Calculated mean nearest-neighbour distance and density of states near the Fermi level of crystals of two elements

The table contains 6 crystals of two elements. For each crystal it shows the mean nearest-neighbour distance and density of states near the Fermi level, calculated with r2SCAN in the unnamed plane-wave code.

```
crystal           mean nearest-neighbour distance (Å)  DOS within 0.2 eV of the Fermi level (states/eV per atom)
Ta2C (Pnnm)                                     2.162                                                      0.239
Zn3As2 (Pn-3m)                                  2.536                                                      0.121
ZrSi (Pnma)                                     2.601                                                      0.249
AgRu (CsCl type)                                2.707                                                      1.511
Ga4Ag3 (I4/mmm)                                 2.877                                                      0.270
ThSi (CsCl type)                                3.150                                                      1.327
```

In general, the density of states near the Fermi level is higher where the mean nearest-neighbour distance is larger, although there are exceptions. Compare Zn3As2 and Ta2C. Zn3As2 has the larger mean nearest-neighbour distance, 2.536 Å against 2.162 Å. Its density of states near the Fermi level, however, is lower: 0.121 states/eV per atom against 0.239 states/eV per atom. The highest density of states near the Fermi level in the table belongs to AgRu (1.511 states/eV per atom), and the lowest to Zn3As2 (0.121 states/eV per atom).